## Calculated values of minimum direct gaps across crystals of two elements

For 6 crystals of two elements, we calculated the minimum direct gaps with G0W0@PBE, using VASP, and the results are collected in the table below. The crystal structures used here had been relaxed beforehand with a different method, PBE. The mean atomic mass is included for reference and is obtained from the formula alone, not from the calculations.

```
crystal               minimum direct gap (eV)  mean atomic mass (u)
Na2Te (antifluorite)                     3.40                  57.9
BaC2 (C2/c)                              4.01                  53.8
SnO2 (I4_1/amd)                          3.05                  50.2
ZrO2 (P4_2/nmc)                          5.64                  41.1
CaS (P6_3/mmc)                           4.41                  36.1
GeO2 (Pbcn)                              3.20                  34.9
```

The mean atomic mass does not follow the minimum direct gap in any evident way across this set. Of all the entries, ZrO2 reaches the largest minimum direct gap, 5.64 eV, whereas SnO2 shows the smallest, 3.05 eV.